Calculated density and mean nearest-neighbour distance of crystals of four elements

For 16 crystals of four elements, the density and mean nearest-neighbour distance were calculated with PET-OMat-S+D3(BJ), using UPET, and are collected in the following table. The mean atomic mass is listed for reference. It follows from the formula and is not a result of the calculations.

\begin{tabular}{lrrr}
\hline
crystal & mean atomic mass (u) & density (g/cm³) & mean nearest-neighbour distance (Å) \\
\hline
Y2ScAlN4 (R-3m) & 38.2 & 5.3 & 2.257 \\
Y4AlGaN6 (R3) & 44.7 & 4.9 & 2.050 \\
YSc2GaN4 (Cm) & 38.1 & 5.4 & 2.171 \\
Al6GaAs6P (Imm2) & 50.9 & 3.8 & 2.437 \\
ScBiTe2S (R3m) & 108.2 & 6.6 & 2.843 \\
AlGa4As4P (Cm) & 63.7 & 4.7 & 2.418 \\
ZrHfSe2S2 (P-3m1) & 82.0 & 5.9 & 2.612 \\
KScSn2O6 (Amm2) & 41.7 & 5.1 & 2.103 \\
BaSrTi2O6 (P4/mmm) & 41.7 & 5.6 & 2.143 \\
YSc2AlN4 (I-4m2) & 32.7 & 4.7 & 2.174 \\
Al2Ga4Se3S3 (Cm) & 55.5 & 4.0 & 2.365 \\
Cd6Te2SeS3 (P31m) & 92.1 & 5.3 & 2.599 \\
Al2GaAsP2 (P3m1) & 43.4 & 3.4 & 2.375 \\
AlB5Sb3N3 (C2) & 40.7 & 3.7 & 1.694 \\
MgAlSe2I (P2/m) & 67.2 & 4.2 & 2.595 \\
In4SbAs2P (Amm2) & 95.2 & 5.4 & 2.629 \\
\hline
\end{tabular}

The mean nearest-neighbour distance ranges from 1.694 Å for AlB5Sb3N3 to 2.843 Å for ScBiTe2S. A tendency can be seen for the mean nearest-neighbour distance to be larger where the mean atomic mass is higher. An exception is seen with Y4AlGaN6 and Y2ScAlN4: Y4AlGaN6 has the higher mean atomic mass (44.7 u against 38.2 u), yet its mean nearest-neighbour distance (2.050 Å) is smaller than that of Y2ScAlN4 (2.257 Å). Some of the crystals here exist only on paper, and calculations of this kind cannot show whether all of them can be made.